Table of Fermi velocity and density of states near the Fermi level for crystals of space group Cmmm

For 10 crystals of space group Cmmm, the table gives the Fermi velocity and density of states near the Fermi level as calculated with LDA in GPAW. All structures used here had first been relaxed with PBE. The mean atomic mass is not a result of the calculations but follows directly from the formula.

| crystal | mean Fermi velocity (×10⁵ m/s) | DOS within 0.2 eV of the Fermi level (states/eV per atom) | mean atomic mass (u) |
|---|---|---|---|
| Co3Rh | 2.67 | 1.425 | 69.93 |
| CoRu | 3.00 | 1.796 | 80.00 |
| Co3Ir | 2.88 | 1.460 | 92.25 |
| FeRu | 3.50 | 1.416 | 78.46 |
| AlIn | 14.54 | 0.406 | 70.90 |
| HfW | 5.02 | 1.192 | 181.17 |
| TiTaSi2 | 4.37 | 0.549 | 71.25 |
| Fe3Co | 3.05 | 0.937 | 56.62 |
| TiV | 2.97 | 2.082 | 49.40 |
| TaW | 6.42 | 0.739 | 182.39 |

With 14.54 ×10⁵ m/s, AlIn has the highest Fermi velocity of all, while the Fermi velocity of Co3Rh, 2.67 ×10⁵ m/s, is the lowest in the table. On the whole, a higher Fermi velocity goes with a lower density of states near the Fermi level. CoRu and Co3Rh depart from this pattern. The Fermi velocity is higher for CoRu (3.00 ×10⁵ m/s) than for Co3Rh (2.67 ×10⁵ m/s), yet the density of states near the Fermi level of CoRu, at 1.796 states/eV per atom, is higher than the 1.425 states/eV per atom found for Co3Rh. The mean Fermi velocity is 2.90 ×10⁵ m/s for the 4 crystals that contain cobalt and 6.14 ×10⁵ m/s for the others. CoRu and Fe3Co have nearly the same Fermi velocity, 3.00 ×10⁵ m/s and 3.05 ×10⁵ m/s, but clearly different density of states near the Fermi level: 1.796 states/eV per atom against 0.937 states/eV per atom.